# Calculated band gaps of crystals that contain hafnium

Calculations with LAK in VASP 6.6.1 have now been completed for 8 crystals that contain hafnium, and the table presents the resulting band gaps. Prior to these calculations, the crystal structures had been relaxed with PBEsol. The mean atomic mass is included for reference. It is obtained from the formula and does not depend on the calculations.

| crystal | structure | band gap (eV) | mean atomic mass (u) |
|---|---|---|---|
| HfTa2Si6 | C222 | 0.0 | 78.8 |
| Hf2TiC2N | I4mm | 0.0 | 73.8 |
| Hf2CN | Fd-3m | 0.0 | 95.7 |
| HfSi2N4 | P2_1/m | 2.9 | 41.5 |
| LiScHf2O6 | Pmm2 | 3.8 | 50.5 |
| ZrHfO4 | P2_12_12_1 | 4.3 | 55.6 |
| BaHfAl2O6 | Imm2 | 4.5 | 46.6 |
| ZrHfSi2O8 | I-4m2 | 5.5 | 37.8 |

The 4 crystals that contain oxygen have a mean band gap of 4.5 eV, compared with 0.7 eV for the others. On the whole, mean atomic mass and band gap move in opposite directions across the table, although individual crystals depart from this. ZrHfO4 and HfSi2N4 form an exception: the higher mean atomic mass belongs to ZrHfO4 (55.6 u, compared with 41.5 u), whereas its band gap (4.3 eV) is larger than that of HfSi2N4 (2.9 eV).